Crystals of space group P-6m2, calculated volume per atom and density

16 crystals of space group P-6m2. Columns: volume per atom and density. Values calculated with PBEsol, run in Quantum ESPRESSO.

| crystal | volume per atom (Å³) | density (g/cm³) |
|---|---|---|
| Rb4PCl | 34.86 | 3.2 |
| La2Ni2I | 24.86 | 7.0 |
| CdZnS2 | 21.49 | 4.7 |
| ZrTiNb | 18.61 | 6.9 |
| Li7Zn | 17.57 | 1.3 |
| Cu3SeS2 | 17.19 | 5.4 |
| ScTi6V | 16.87 | 4.7 |
| Ta2Nb3P5 | 15.53 | 8.5 |
| Al2Ru3 | 15.23 | 7.8 |
| AgSi3 | 15.10 | 5.3 |
| Hf2SO | 14.10 | 11.9 |
| CoNiPd2 | 12.79 | 10.7 |
| VSnH | 12.32 | 7.7 |
| Co4SiGe | 10.67 | 8.7 |
| HfNb2WN4 | 10.52 | 11.9 |
| Nb3VN4 | 9.94 | 8.1 |

Of all entries, Rb4PCl has the largest volume per atom and Nb3VN4 the smallest (34.86 Å³ and 9.94 Å³). In most rows a higher density goes with a smaller volume per atom. Counterexample: density of La2Ni2I is higher than that of ScTi6V (7.0 g/cm³, 4.7 g/cm³), yet the volume per atom of La2Ni2I is larger (24.86 Å³, 16.87 Å³). Although La2Ni2I has more volume per atom than ScTi6V, it is denser, because its atoms are heavier on average (104 u against 48 u).